**Crystals of space group R3m that contain iodine compared by formation energy and lattice parameter a**

Here we compare formation energy and lattice parameter a for 6 crystals of space group R3m that contain iodine. The values come from calculations with PET-MAD-S 1.6+D3(BJ), run in UPET. The mean atomic mass is not a calculated result. It follows from the formula. These results say nothing about whether the crystals can all be made. Some are known only on paper.

| crystal | formation energy (eV/atom) | mean atomic mass (u) | a (Å) |
|---|---|---|---|
| Ag2IBr | -0.464 | 105.64 | 4.516 |
| ZnCdAsI | -0.368 | 94.90 | 4.417 |
| KYI2F2 | -2.737 | 69.97 | 4.163 |
| Zn2PI | -0.458 | 72.16 | 4.030 |
| Be2PI | -0.348 | 43.97 | 3.731 |
| CaZnIN | -0.832 | 61.59 | 3.616 |

As a rule, a higher mean atomic mass goes with a larger lattice parameter a. Some crystals may not follow it. One exception is Zn2PI compared with KYI2F2. The mean atomic mass of Zn2PI is higher (72.16 u against 69.97 u). Its lattice parameter a, 4.030 Å, is still smaller than the 4.163 Å of KYI2F2.